## Computed density and volume per atom, crystals of two elements

The table below gives calculated density and volume per atom for 12 crystals of two elements, obtained with BLYP as implemented in VASP 6.6.1. Unlike the other columns, the mean atomic mass comes straight from the composition and involves no calculation of the crystal.

\begin{tabular}{lrrrr}
\hline
crystal & structure & density (g/cm³) & mean atomic mass (u) & volume per atom (Å³) \\
\hline
SiO2 & I4/mmm & 1.8 & 20.03 & 18.03 \\
NaCl & rock salt & 2.0 & 29.22 & 23.76 \\
ScF3 & ReO3 type & 2.5 & 25.49 & 17.16 \\
Al2Cu & P4/mmm & 3.8 & 39.17 & 17.18 \\
TiSi2 & P6/mmm & 3.8 & 34.68 & 15.04 \\
MnO & zinc blende & 4.1 & 35.47 & 14.34 \\
TiC & WC type & 4.4 & 29.94 & 11.19 \\
InP & rock salt & 5.3 & 72.90 & 22.98 \\
CaNi2 & cubic Laves & 5.4 & 52.49 & 16.25 \\
Al2Au & antifluorite & 7.2 & 83.64 & 19.37 \\
Cu3Au & Cu3Au type & 11.1 & 96.90 & 14.50 \\
Ta3N & P-3m1 & 14.9 & 139.21 & 15.48 \\
\hline
\end{tabular}

The values of density span from 1.8 g/cm³ (SiO2) up to 14.9 g/cm³ (Ta3N). In most cases, the entries with a higher density are also those with a higher mean atomic mass.

The trend does not hold for TiC and Al2Cu. Although TiC has the higher density of the two (4.4 g/cm³ versus 3.8 g/cm³), its mean atomic mass of 29.94 u is lower than that of Al2Cu (39.17 u). The volume per atom of Al2Cu is 17.18 Å³, compared with 11.19 Å³ for TiC. That difference outweighs the heavier atoms of Al2Cu, which is why Al2Cu ends up the less dense of the two.